Here you will find calculated values of the transverse speed of sound, minimum optical phonon frequency and longitudinal speed of sound for 11 crystals of space group Pmm2 that contain antimony. The calculations were done with PET-OMAD-S in UPET. The column with the mean atomic mass is derived from the formula of each crystal rather than calculated.

| crystal | transverse speed of sound (km/s) | mean atomic mass (u) | min. optical phonon at Γ (cm⁻¹) | longitudinal speed of sound (km/s) |
|---|---|---|---|---|
| LaAuBiSb | 1.573 | 166.66 | 28.55 | 3.1 |
| TaNb3Sb4 | 2.589 | 118.34 | 51.09 | 4.8 |
| GaBiSbP | 1.452 | 107.86 | 48.84 | 3.0 |
| In4Sb3P | 1.922 | 106.94 | 36.68 | 3.6 |
| Ga3InSb4 | 2.074 | 101.38 | 39.71 | 3.7 |
| GaIn3Sb3P | 2.014 | 101.30 | 35.98 | 3.7 |
| In6Sb3AsP2 | 2.006 | 99.26 | 31.71 | 3.8 |
| InB3Sb4 | 2.750 | 79.29 | 57.21 | 4.8 |
| Ga6Sb3AsP2 | 2.495 | 76.71 | 41.84 | 4.4 |
| AlGaSbP | 2.814 | 62.36 | 74.98 | 5.0 |
| Al6Sb3AsP2 | 2.941 | 55.34 | 49.77 | 5.3 |

AlGaSbP has the highest minimum optical phonon frequency in this set, 74.98 cm⁻¹, while LaAuBiSb has the lowest, 28.55 cm⁻¹. Crystals with a higher transverse speed of sound mostly have a higher minimum optical phonon frequency as well, though not in every case. Not every pair follows the trend. GaIn3Sb3P, whose transverse speed of sound is higher than that of GaBiSbP (2.014 km/s versus 1.452 km/s), has a minimum optical phonon frequency of 35.98 cm⁻¹, which is lower than the 48.84 cm⁻¹ found for GaBiSbP. Likewise, Al6Sb3AsP2 has a higher transverse speed of sound than InB3Sb4 (2.941 km/s and 2.750 km/s), yet the minimum optical phonon frequency of Al6Sb3AsP2 (49.77 cm⁻¹) is lower than the minimum optical phonon frequency of InB3Sb4 (57.21 cm⁻¹). The minimum optical phonon frequency decreases step by step along Al6Sb3AsP2 49.77 cm⁻¹, Ga6Sb3AsP2 41.84 cm⁻¹, In6Sb3AsP2 31.71 cm⁻¹, where one element is exchanged for the one below it in the same group.